# Crystals that contain scandium: band gap and electronic permittivity

The table lists band gap and electronic permittivity for 18 crystals that contain scandium. All values are calculated with r2SCAN in the unnamed plane-wave code. The structures used had been relaxed with PBEsol.

| crystal | structure | band gap (eV) | electronic relative permittivity |
|---|---|---|---|
| YScSi2O7 | C2 | 5.3 | 3.22 |
| ScAl3Ga2N6 | Cm | 3.6 | 5.08 |
| ScAlN2 | R3m | 3.5 | 5.44 |
| ScAl2Ga3N6 | P3m1 | 3.1 | 5.20 |
| ScAlGaN3 | P3m1 | 3.0 | 5.49 |
| ScInN2 | R-3m | 2.3 | 8.08 |
| Sc3GaIn2N6 | C2/m | 2.2 | 8.09 |
| Sc2Al3GaN6 | C2/m | 2.2 | 6.72 |
| Y3ScGa2N6 | Cm | 2.2 | 6.17 |
| Sc3Ga2InN6 | C2/m | 2.1 | 8.07 |
| ScB2N3 | P3m1 | 1.7 | 6.87 |
| MgScGaSnN4 | Pm | 1.7 | 5.76 |
| ScGa2InN4 | P3m1 | 1.5 | 6.11 |
| Sc4GaInN6 | Pm | 1.5 | 8.35 |
| Sc3InN4 | C2/m | 1.4 | 8.45 |
| ScAlN2 | R-3m | 1.2 | 7.10 |
| ScAlN2 | C2/m | 1.2 | 7.09 |
| ScTlS2 | P6_3/mmc | 1.1 | 8.23 |

On the whole, the higher the electronic permittivity, the smaller the band gap. An exception is ScInN2: its electronic permittivity is higher than that of ScGa2InN4 (8.08 against 6.11), yet its band gap is larger (2.3 eV against 1.5 eV).